Table of band gaps for 8 crystals that contain zirconium. The calculations were done in Elk 10.4.9 with AM05. Before these calculations, all structures had been relaxed with PBE. The mean atomic mass is not a calculated result. It follows directly from the formula.

```
crystal           structure  band gap (eV)  mean atomic mass (u)
ZrGeTe               P4/nmm           0.00                 97.15
ZrHfTaN3              P-3m1           0.00                 82.11
ZrHfC2                 R-3m           0.00                 73.43
BaZrO3     cubic perovskite           3.09                 55.31
ZrHfNb2O8              Pmm2           0.00                 48.63
ZrO2               fluorite           3.25                 41.07
ZrO2               P4_2/nmc           3.97                 41.07
ZrGeO4                P-4m2           0.93                 37.98
```

Among the crystals, 5 contain oxygen. Their mean band gap is 2.25 eV, against 0.00 eV for the remaining ones. In most cases the crystal with the larger band gap has the lower mean atomic mass. ZrO2 (fluorite) and ZrGeO4 don't fit this. The band gap of ZrO2 (fluorite) is larger (3.25 eV vs. 0.93 eV), but its mean atomic mass of 41.07 u is higher than the 37.98 u of ZrGeO4.